## Table of transverse speed of sound and mean nearest-neighbour distance for crystals of three elements

The following table contains calculated transverse speed of sound and mean nearest-neighbour distance for 10 crystals of three elements. The calculations were done with MACE-MPA-0 in MACE 0.3.16.

```
crystal  structure  transverse speed of sound (km/s)  mean nearest-neighbour distance (Å)
Rb6BiAs     P4/mmm                               1.1                                3.780
NaLi2Pb    Heusler                               2.1                                3.061
La3MgO       Pm-3m                               2.2                                2.760
Ta6RhIr       Pm-3                               2.3                                2.641
Co2PtRh       R-3m                               2.9                                2.624
Al4CuAu       Cccm                               2.2                                2.617
YSc2N3       P-3m1                               5.5                                2.314
AlGaS3          Cm                               3.1                                2.311
TaMoN2       P-6m2                               3.5                                2.194
MgZn4O5     P6_3mc                               2.9                                1.999
```

The transverse speed of sound and the mean nearest-neighbour distance mostly move in opposite directions in this table: a higher transverse speed of sound usually goes with a smaller mean nearest-neighbour distance. This does not hold for YSc2N3 and MgZn4O5. Although the transverse speed of sound of YSc2N3 is higher (5.5 km/s compared with 2.9 km/s), its mean nearest-neighbour distance of 2.314 Å is larger than the 1.999 Å of MgZn4O5. The transverse speed of sound ranges from 1.1 km/s for Rb6BiAs to 5.5 km/s for YSc2N3.